Computed maximum shift of a host atom and defect formation energy across point defects in crystals that contain silicon

The values below are maximum shift of a host atom and defect formation energy of 10 point defects in crystals that contain silicon, computed with PET-OMat-S as implemented in UPET 0.3.1.

```
crystal     crystal structure                                                defect  max. shift of a host atom (Å)  defect formation energy (eV)
Ti5Si3               P6_3/mcm     Si-on-Ti antisite (8-fold site), cell of 32 atoms                           0.07                          0.36
CoSi                    P2_13                      H interstitial, cell of 33 atoms                           0.09                          1.00
ZrTi3Si3Ge                 Pm            Si vacancy (site 2 of 3), cell of 31 atoms                           0.14                          2.05
FeSi                    P2_13                   Si-on-Fe antisite, cell of 32 atoms                           0.18                          2.60
SiGe5N8                    Pm                      H interstitial, cell of 29 atoms                           0.26                          0.64
ZrSi5C6                    R3      Si-on-C antisite (site 2 of 4), cell of 24 atoms                           0.34                          2.82
Si3Ge3SnC                Pmm2  Ge vacancy (next to 2 Si and 2 Sn), cell of 31 atoms                           1.48                          0.18
Si3GeSn2C4                R3m                     Kr interstitial, cell of 31 atoms                           1.54                          6.03
Si2GeC                   P3m1                           C vacancy, cell of 35 atoms                           1.56                         -1.71
Si5Ge3Sn2                  Cm            Si vacancy (site 1 of 5), cell of 29 atoms                           2.06                          1.94
```

The maximum shift of a host atom does not follow the defect formation energy in any clear way here. The maximum shift of a host atom ranges from 0.07 Å for the Si-on-Ti antisite in Ti5Si3 to 2.06 Å for the Si vacancy in Si5Ge3Sn2. For the 3 crystals that contain tin, the mean maximum shift of a host atom comes to 1.69 Å. The remaining crystals average 0.38 Å. The energies listed are for neutral defects, where atoms are exchanged with the pure elements.